## Density and density of states near the Fermi level for a set of crystals that contain zirconium

For 10 crystals that contain zirconium, the density and density of states near the Fermi level given below were obtained from r2SCAN calculations carried out in VASP.

| crystal | density (g/cm³) | DOS within 0.2 eV of the Fermi level (states/eV per atom) |
|---|---|---|
| ZrTi2NbN4 (P4/mmm) | 6.59 | 0.4 |
| ZrTaMo2Si4 (Pmm2) | 7.56 | 0.5 |
| ZrTiVN (P-6m2) | 5.92 | 1.0 |
| ZrNbGe2O6 (Amm2) | 5.13 | 0.3 |
| ZrTi5 (P-62m) | 4.98 | 1.0 |
| Zr2N (rutile) | 6.73 | 0.4 |
| ZrNb2N3 (I4/mmm) | 7.84 | 0.4 |
| ZrRu3Si2Ge2 (Pm) | 7.80 | 0.4 |
| ZrCu (CsCl type) | 7.45 | 1.4 |
| Zr2Ti3N5 (I4/mmm) | 6.15 | 0.4 |

The density ranges from 4.98 g/cm³ for ZrTi5 to 7.84 g/cm³ for ZrNb2N3. Density of states near the Fermi level and density do not appear to be related in any clear way here. The mean density is 5.91 g/cm³ for the 4 crystals that contain titanium and 7.08 g/cm³ for all other crystals in the table.